This table gives calculated degrees of spin polarisation near the Fermi level of 9 crystals that contain cobalt. The calculations were done with r2SCAN in VASP 6.6.1. The geometries come from a prior relaxation with LDA. The mean atomic mass needs no calculation, since it follows from each formula.

\begin{tabular}{lrr}
\hline
crystal & mean atomic mass (u) & degree of spin polarisation (\%) \\
\hline
CoRh (Pmmn) & 80.92 & 20 \\
MnZn3Be3Co (P-4m2) & 42.13 & 20 \\
Mn2Co4GeSb (R-3m) & 67.50 & 99 \\
CoPd (P-3m1) & 82.68 & 64 \\
Ca2FeCoO6 (Fm-3m) & 29.09 & 66 \\
TaAlCo6 (P4/mmm) & 70.19 & 83 \\
Mn2Fe5Co3 (P4/mmm) & 56.59 & 45 \\
CoAg (WC type) & 83.40 & 49 \\
MnFeCo6 (P4/mmm) & 58.05 & 29 \\
\hline
\end{tabular}

Knowing the degree of spin polarisation near the Fermi level of a crystal in this table says little about its mean atomic mass.